## Distance to the site's neighbours, density of states near the Fermi level and substitution energy across chlorine-doped crystals

For 8 chlorine-doped crystals I calculated the distance to the site's neighbours, density of states near the Fermi level and substitution energy with PBE, using the unnamed plane-wave code, and collected the results in the table below.

```
crystal  crystal structure                             defect  mean distance to neighbours (Å)  DOS within 0.4 eV of the Fermi level (states/eV per atom)  substitution energy (eV)
ZrB2                P6/mmm         Cl-doped, cell of 24 atoms                           2.3519                                                        0.3                      7.21
WMoN2             P6_3/mmc         Cl-doped, cell of 32 atoms                           2.3638                                                        0.5                      4.78
TaWO4              P-42_1m         Cl-doped, cell of 24 atoms                           2.4224                                                        0.3                      3.45
TiV3O8                Cmmm         Cl-doped, cell of 24 atoms                           2.4145                                                        0.4                      2.27
HfTiSbP             P6_3mc         Cl-doped, cell of 32 atoms                           2.6222                                                        0.4                      2.03
In2CO                 P3m1         Cl-doped, cell of 36 atoms                           2.7230                                                        0.2                      1.97
Cu3Se2S               Cmcm         Cl-doped, cell of 36 atoms                           2.5479                                                        0.4                      0.19
TaMoSe4                  –  Cl-doped, sheet, cell of 36 atoms                           2.5351                                                        0.4                     -0.71
```

In this set, Cl-doped ZrB2 has the highest substitution energy, 7.21 eV, and Cl-doped TaMoSe4 the lowest, -0.71 eV. As a rough rule, crystals with a larger distance to the site's neighbours here tend to have a lower substitution energy, though not in every case. For Cl-doped HfTiSbP and Cl-doped TaMoSe4, the distance to the site's neighbours is 2.6222 Å and 2.5351 Å, and the substitution energy is 2.03 eV and -0.71 eV. Here the crystal with the larger distance to the site's neighbours has the higher substitution energy, against the tendency. The defects are neutral, and their energies are for atoms exchanged with the pure elements.